The table lists change in volume per atom and distance to the site's neighbours for 11 point defects in crystals that contain sulfur, calculated with LDA in GPAW 26.7.0.

```
crystal   crystal structure                                            defect  change in volume (%)  mean distance to neighbours (Å)
PtSeS                P2_1/m                                             25% P                 -3.23                           2.3840
GaIn3S4                P3m1                                            25% Cl                 -2.42                           2.7436
CdS               rock salt                        Al-doped, cell of 32 atoms                 -0.88                           2.4770
W2Te2SeS               P3m1                                          12.5% Sb                 -0.68                           2.7488
TaPbS2             P6_3/mmc                        Bi-doped, cell of 32 atoms                  0.10                           2.8455
WMoTe3S                P3m1                                           16.7% I                  0.68                           2.8093
CuBS2                 I-42d                                            25% Zn                  1.15                           2.2709
GeSeS                 P-3m1                                          12.5% In                  1.34                           2.6341
Ge5Se3S7               P3m1                                          14.3% Cl                  1.40                           2.6107
Pb3SeS2               P-3m1                        Te-doped, cell of 24 atoms                  1.42                           3.0922
PtSnS4                 P2/m  25% As, −2.25% biaxial strain in the (001) plane                  2.61                           2.6762
```

The largest change in volume per atom belongs to PtSnS4 with 25% As, at 2.61 %. The smallest belongs to PtSeS with 25% P, at -3.23 %. The data show no clear dependence of change in volume per atom on distance to the site's neighbours.